We calculated volume per atom and density for 12 crystals of two elements. The runs used vdW-DF in VASP 6.6.1. Results are in the table.

| crystal | structure | volume per atom (Å³) | density (g/cm³) |
|---|---|---|---|
| BN | R3m | 9.57 | 2.2 |
| MgO2 | Pa-3 | 9.97 | 3.1 |
| TiO | WC type | 10.12 | 5.2 |
| AlRu | CsCl type | 13.93 | 7.6 |
| ScF3 | ReO3 type | 17.26 | 2.5 |
| ScS | rock salt | 18.55 | 3.4 |
| Li2Se | antifluorite | 18.64 | 2.8 |
| AuPd | rock salt | 20.44 | 12.3 |
| GaAs | wurtzite | 24.97 | 4.8 |
| CaCl2 | rutile | 29.94 | 2.1 |
| InAs | wurtzite | 31.18 | 5.1 |
| PbSe | rock salt | 31.71 | 7.5 |

The density of AuPd is the highest in the set (12.3 g/cm³). The density of CaCl2 is the lowest (2.1 g/cm³). No clear link between the density and the volume per atom appears in these results. To get density, divide the mean atomic mass (in u) by the volume per atom (in Å³). Then multiply by 1.6605 for g/cm³.